Listed below are 12 point defects in crystals that contain molybdenum together with their outward shift of the neighbours, density of states near the Fermi level and defect formation energy, as calculated with PBE using the unnamed code.

| crystal | crystal structure | defect | mean outward shift of neighbours (Å) | DOS within 0.4 eV of the Fermi level (states/eV per atom) | defect formation energy (eV) |
|---|---|---|---|---|---|
| W6MoN7 | Cm | W vacancy (site 3 of 6), cell of 41 atoms | 0.0 | 0.44 | -3.02 |
| TaW2MoN4 | P3m1 | Mo-on-W antisite (site 1 of 2), cell of 32 atoms | 0.0 | 0.36 | -0.26 |
| W2MoN3 | R32 | N vacancy, cell of 23 atoms | 0.0 | 0.46 | -0.17 |
| WMo | Imma | W vacancy, cell of 35 atoms | 0.0 | 0.56 | 3.00 |
| NbWMo2 | Cmm2 | W vacancy, cell of 35 atoms | 0.0 | 0.65 | 3.79 |
| LaMo6S8 | R-3 | La-on-Mo antisite, cell of 30 atoms | 0.1 | 0.25 | 0.23 |
| Al5Mo | R-3c | Al vacancy (next to 10 Al and 2 Mo), cell of 35 atoms | -0.1 | 0.22 | 0.77 |
| CuAg2Mo2 | I4mm | Cu vacancy, cell of 24 atoms | 0.0 | 0.74 | 1.22 |
| TiTaMo4 | Amm2 | Mo-on-Ta antisite, cell of 36 atoms | 0.0 | 0.70 | 0.06 |
| NiMoP2 | P6_3/mmc | Mo-on-P antisite, cell of 32 atoms | 0.2 | 0.39 | 3.73 |
| W3MoSi8 | Cmmm | W vacancy (site 1 of 2), cell of 35 atoms | 0.0 | 0.13 | 3.15 |
| Ti3MoN2 | Imm2 | Mo-on-Ti antisite (site 3 of 3), −3% biaxial strain in the (001) plane, cell of 30 atoms | 0.0 | 0.68 | 1.70 |

Here the defect formation energy varies without clear regard to the density of states near the Fermi level. The highest density of states near the Fermi level in the table belongs to the Cu vacancy in CuAg2Mo2 (0.74 states/eV per atom), the lowest to the W vacancy in W3MoSi8 (0.13 states/eV per atom). All defects are treated as neutral, with energies given for atoms exchanged with the pure elements.